# Survey of crystals that contain aluminium: band gaps

For 10 crystals that contain aluminium, the band gaps were calculated with RPBE, using SIESTA. The table collects the results. Before these calculations, all structures were relaxed with a different method, PBEsol. Mean atomic masses are given by the formula of each crystal and are not results of the calculations.

\begin{tabular}{lrrr}
\hline
crystal & structure & mean atomic mass (u) & band gap (eV) \\
\hline
InAlSb2 & P4/mmm & 96.3 & 0.000 \\
Sc3Ta3Al2N2 & Amm2 & 76.0 & 0.000 \\
AlIn5AsP5 & P3m1 & 69.2 & 0.766 \\
AlCu2Ag & P-6m2 & 65.5 & 0.000 \\
Al2SbAs & P-4m2 & 62.7 & 0.840 \\
Ti2AlCu & Pmmm & 46.6 & 0.000 \\
ZnAl2S4 & spinel & 35.4 & 2.581 \\
Al7GaN8 & Cmmm & 23.2 & 3.524 \\
Al2O3 & R-3c & 20.4 & 6.183 \\
Al2SiO5 & Cmcm & 20.3 & 5.810 \\
\hline
\end{tabular}

Crystals with a larger band gap mostly have a lower mean atomic mass. The tendency does not hold for AlIn5AsP5 and Ti2AlCu. The band gap of AlIn5AsP5 is larger (0.766 eV against 0.000 eV), but its mean atomic mass is higher (69.2 u against 46.6 u).